**Computed ionisation energy, minimum direct gap and electron affinity across films that contain sulfur**

Here are 6 films that contain sulfur with their ionisation energy, minimum direct gap and electron affinity. Every value was computed with vdW-DF-cx, and the runs were done in SIESTA. The crystal structures were relaxed beforehand with r2SCAN.

<table>
<tr><th>crystal</th><th>crystal structure</th><th>film</th><th>ionisation energy (eV)</th><th>minimum direct gap (eV)</th><th>electron affinity (eV)</th></tr>
<tr><td>ReMoTe2S2(110)</td><td>Imm2</td><td>10.0 Å</td><td>4.7</td><td>0.362</td><td>4.447</td></tr>
<tr><td>CuAgS(010)</td><td>Cmcm</td><td>13.4 Å</td><td>5.0</td><td>0.876</td><td>4.564</td></tr>
<tr><td>ZnCd2SeS2(100)</td><td>I-4m2</td><td>8.1 Å</td><td>5.8</td><td>1.716</td><td>4.098</td></tr>
<tr><td>NaLuSeS(110)</td><td>I4_1md</td><td>11.9 Å</td><td>4.8</td><td>2.072</td><td>2.720</td></tr>
<tr><td>BaLi2GeS4(100)</td><td>I-42m</td><td>16.7 Å</td><td>6.0</td><td>2.178</td><td>3.791</td></tr>
<tr><td>MgZnSeS(11-20)</td><td>R3m</td><td>8.0 Å</td><td>6.1</td><td>2.812</td><td>3.285</td></tr>
</table>

Among these crystals, MgZnSeS(11-20) has the largest minimum direct gap, at 2.812 eV, while ReMoTe2S2(110) has the smallest minimum direct gap, at 0.362 eV. There is a general tendency for a larger minimum direct gap to come with a higher ionisation energy, with some exceptions. An exception to this trend shows up with CuAgS(010) and NaLuSeS(110). Although CuAgS(010) has the higher ionisation energy of the two (5.0 eV against 4.8 eV), its minimum direct gap is smaller, at 0.876 eV against 2.072 eV. The 3 crystals that contain selenium have a mean minimum direct gap of 2.200 eV, compared with 1.139 eV for the rest.